Computed bulk modulus and isotopically pure lattice thermal conductivity at 300 K: crystals that contain indium

For 6 crystals that contain indium, bulk modulus and isotopically pure lattice thermal conductivity at 300 K were calculated with PET-MAD-S 1.6, using UPET 0.3.1.

```
crystal	bulk modulus (GPa)	lattice thermal conductivity at 300 K, single isotopes (W/(m K))
ScInN2 (R3m)	135.2	62.8
Al3GaInN5 (R3m)	182.1	84.2
In6SbAs3P2 (P3m1)	56.2	11.4
AlInAs2 (P-4m2)	62.8	25.6
In5SbAsP3 (R3m)	57.9	11.8
Al3InAs4 (P-43m)	64.0	28.2
```

Bulk modulus ranges from 56.2 GPa for In6SbAs3P2 to 182.1 GPa for Al3GaInN5. The bulk modulus and the isotopically pure lattice thermal conductivity at 300 K put the crystals in one and the same order.